The formation energy and maximum zone-centre phonon frequency without LO shift shown below were computed for 9 crystals that contain carbon using SevenNet-0 in SevenNet.

```
crystal             formation energy (eV/atom)  max. phonon at Γ, no LO shift (cm⁻¹)
Ti2Si3C5 (P3m1)                         -0.262                                840.64
NbMnC (Pnc2)                            -0.128                                693.29
VCrCN (R3m)                             -0.495                                634.72
Hf4CN (P2/c)                            -0.988                                567.32
ScZnGaC2 (P-4m2)                         0.349                                562.84
TaNb3V2C6 (C2/m)                        -0.485                                629.67
HfTa5C6 (C2/m)                          -0.716                                635.47
Mn6GaSnC2 (P4/mmm)                      -0.110                                578.05
KTeCN (Pbcm)                            -0.232                               1937.06
```

The formation energy ranges from -0.988 eV/atom for Hf4CN to 0.349 eV/atom for ScZnGaC2. For these crystals, the formation energy and the maximum zone-centre phonon frequency without LO shift appear to vary independently of one another. For the 3 entries that contain nitrogen, the mean formation energy comes to -0.572 eV/atom. The other entries average -0.225 eV/atom.